**Point defects in crystals that contain hafnium: distance to the site's neighbours, change in volume per atom and density of states near the Fermi level**

The data set contains 8 point defects in crystals that contain hafnium. For each, the distance to the site's neighbours, change in volume per atom and density of states near the Fermi level were calculated with PBEsol, using the unnamed code.

| crystal | crystal structure | defect | mean distance to neighbours (Å) | change in volume (%) | DOS within 0.4 eV of the Fermi level (states/eV per atom) |
|---|---|---|---|---|---|
| HfSi2 | Cmcm | Sc-doped, cell of 30 atoms | 2.76 | 0.2 | 0.2 |
| HfN | rock salt | 3.7% Cd | 2.32 | 0.5 | 0.3 |
| Zr3HfNb2N6 | P-6m2 | 16.7% Sn | 2.78 | 4.0 | 0.3 |
| HfTiSi4 | F222 | Ni-doped, cell of 36 atoms | 2.83 | 0.1 | 0.4 |
| Hf2Au | I4/mmm | Zr-doped, −0.75% biaxial strain in the (001) plane, cell of 27 atoms | 3.07 | 0.1 | 0.5 |
| Hf5GaSn3 | P6_3/mcm | Ti-doped, cell of 36 atoms | 2.93 | -0.6 | 0.6 |
| Hf4Co7Ge6 | Im-3m | 14.3% Ni | 2.49 | 0.9 | 0.6 |
| Hf3Si2 | P4/mbm | Ga-doped, cell of 30 atoms | 2.74 | 0.4 | 0.7 |

Zr3HfNb2N6 with 16.7% Sn shows the largest change in volume per atom in the set, 4.0 %, while Ti-doped Hf5GaSn3 shows the smallest, -0.6 %. Across the table, the change in volume per atom mostly falls as the distance to the site's neighbours rises, though not in every case. One case that departs from this is Zr3HfNb2N6 with 16.7% Sn, whose distance to the site's neighbours of 2.78 Å exceeds the 2.32 Å of HfN with 3.7% Cd, while its change in volume per atom of 4.0 % is larger than the 0.5 % of HfN with 3.7% Cd. Although their distance to the site's neighbours is almost equal, 2.76 Å for Sc-doped HfSi2 and 2.78 Å for Zr3HfNb2N6 with 16.7% Sn, the change in volume per atom differs markedly: 0.2 % against 4.0 %.